**Calculated values of density and volume per atom across crystals that contain tellurium**

For 8 crystals that contain tellurium, we report the density and volume per atom as obtained from calculations with PBE+SOC, run in SIESTA. The mean atomic mass listed here follows from the formula and is therefore independent of the calculations.

<table>
<tr><th>crystal</th><th>mean atomic mass (u)</th><th>density (g/cm³)</th><th>volume per atom (Å³)</th></tr>
<tr><td>BeTe (wurtzite)</td><td>68.3</td><td>5.0</td><td>22.519</td></tr>
<tr><td>LiAgTe (P4/nmm)</td><td>80.8</td><td>6.3</td><td>21.332</td></tr>
<tr><td>ZnTe (wurtzite)</td><td>96.5</td><td>5.5</td><td>29.384</td></tr>
<tr><td>GeTe (rock salt)</td><td>100.1</td><td>5.9</td><td>27.994</td></tr>
<tr><td>Cd2TeSe (P-4m2)</td><td>107.8</td><td>5.5</td><td>32.495</td></tr>
<tr><td>SnTe (rock salt)</td><td>123.2</td><td>6.1</td><td>33.379</td></tr>
<tr><td>HgSnTeSe (Pmm2)</td><td>131.5</td><td>7.3</td><td>29.874</td></tr>
<tr><td>PbTe (rock salt)</td><td>167.4</td><td>7.8</td><td>35.786</td></tr>
</table>

The volume per atom is largest for PbTe, with 35.786 Å³, and smallest for LiAgTe, with 21.332 Å³. As a rule, though not without exceptions, the crystals whose volume per atom is larger are also those whose mean atomic mass is higher. One departure from this trend is BeTe: its volume per atom of 22.519 Å³ is larger than that of LiAgTe (21.332 Å³), yet its mean atomic mass, 68.3 u, is lower than the 80.8 u of LiAgTe.